Computed band gaps for crystals of space group R-3m

Calculations with HSE06+D3(BJ), run in VASP 6.6.1, supply the band gaps of the 15 crystals of space group R-3m in the table. We take the geometries from an earlier relaxation with r2SCAN+D3(BJ). The formula alone determines the mean atomic mass, so this column is not a calculated result.

\begin{tabular}{lrr}
\hline
crystal & mean atomic mass (u) & band gap (eV) \\
\hline
As & 75 & 0.0 \\
ZrTe2 & 115 & 0.0 \\
In2Te3 & 122 & 0.0 \\
SnTe2 & 125 & 0.0 \\
As4S3 & 57 & 0.3 \\
Sn3TeSe8 & 93 & 0.3 \\
Sb2Te3 & 125 & 0.5 \\
TiS2 & 37 & 0.7 \\
Bi2Se3 & 131 & 0.8 \\
InBi3Se6 & 122 & 1.0 \\
HfSe2 & 112 & 1.0 \\
Tl2O & 142 & 1.0 \\
In2S3 & 65 & 1.5 \\
AlTe & 77 & 1.6 \\
BaTl2O2 & 116 & 2.4 \\
\hline
\end{tabular}

We find no clear connection between the mean atomic mass and the band gap among these crystals. For ZrTe2 the mean atomic mass is 115 u and for BaTl2O2 it is 116 u, almost the same, but the band gap reaches 0.0 eV and 2.4 eV respectively.